# Computed values: electron affinity, mean nearest-neighbour distance and band gap of films with (001) faces that contain oxygen

This table holds calculated electron affinity, mean nearest-neighbour distance and band gap for 16 films with (001) faces that contain oxygen. The method was PBEsol, run in Quantum ESPRESSO.

| crystal | crystal structure | film | electron affinity (eV) | mean nearest-neighbour distance (Å) | band gap (eV) |
|---|---|---|---|---|---|
| BeO(001) | P4_2/mnm | 5.4 Å | 1.7 | 1.5598 | 5.4 |
| MgSiO3(001) | C2/c | 7.4 Å | 2.8 | 1.6952 | 3.1 |
| NaScSi2O6(001) | C2/c | 10.3 Å | 3.3 | 1.7034 | 2.4 |
| LiAlO2(001) | P4_12_12 | 7.8 Å | 2.5 | 1.7585 | 3.8 |
| YVO4(001) | I4_1/a | 11.1 Å | 4.5 | 1.8088 | 2.8 |
| TiO2(001) | Pbcn | 7.3 Å | 4.5 | 1.8466 | 2.2 |
| ScNbO4(001) | P2/c | 10.1 Å | 3.7 | 1.9156 | 3.1 |
| BaWO4(001) | I4_1/a | 9.4 Å | 2.4 | 1.9349 | 4.6 |
| Sc2SnO5(001) | Cmcm | 5.2 Å | 1.9 | 1.9459 | 2.9 |
| Sb2O3(001) | Pccn | 10.8 Å | 3.5 | 2.0148 | 1.9 |
| HfO2(001) | I4_1/amd | 7.8 Å | 2.1 | 2.0565 | 3.8 |
| ZrO2(001) | I4_1/amd | 5.3 Å | 2.4 | 2.0641 | 3.6 |
| SrZrO3(001) | Pnma | 5.8 Å | 2.0 | 2.0790 | 3.4 |
| MgO(001) | rock salt | 6.3 Å | 1.8 | 2.0978 | 3.5 |
| Bi2O3(001) | Pccn | 8.4 Å | 4.7 | 2.1080 | 1.7 |
| ZnO(001) | rock salt | 8.5 Å | 4.4 | 2.1208 | 0.8 |

Here band gap and electron affinity mostly move in opposite directions. A larger band gap usually comes with a smaller electron affinity. Compare LiAlO2(001) and Sc2SnO5(001). LiAlO2(001) has the larger band gap, 3.8 eV against 2.9 eV. But its electron affinity, 2.5 eV, is larger than the 1.9 eV of Sc2SnO5(001). BaWO4(001) and MgO(001) also break the pattern. BaWO4(001) has the larger band gap, at 4.6 eV against 3.5 eV. Yet its electron affinity is larger: 2.4 eV against 1.8 eV. The band gap ranges from 0.8 eV for ZnO(001) to 5.4 eV for BeO(001).